This memo covers 12 crystals of three elements. Their degree of spin polarisation near the Fermi level and maximum atomic spin moment were calculated with FLEUR using WC, and the results are tabulated below. Before these calculations, all structures had been relaxed using PBE.

```
crystal             degree of spin polarisation (%)  max. spin moment of an atom (μB)
V6CoCu (P-6m2)                                  3.2                               0.5
Mn2AlW (Heusler)                               67.2                               0.6
Ti6PdPt (P4/mmm)                                8.4                               0.6
Ce2TeO2 (I4/mmm)                               99.8                               0.9
AlCoCu (P3m1)                                  49.9                               1.1
FeNiB (Fmmm)                                   12.6                               1.8
Co3Ni4Ag (P2/m)                                75.1                               1.8
Mn6GaBi (P-6m2)                                 4.0                               1.8
Fe2CoPt (P2/m)                                 62.8                               2.8
Fe2Ni3Pt2 (I4/mmm)                             64.8                               2.8
Fe2Pd3Pt2 (I4/mmm)                             18.8                               2.9
MnSnBi (Fmmm)                                  19.9                               3.2
```

The degree of spin polarisation near the Fermi level shows no clear dependence on the maximum atomic spin moment in these results. MnSnBi shows the largest maximum atomic spin moment in the table, at 3.2 μB, whilst V6CoCu shows the smallest, at 0.5 μB.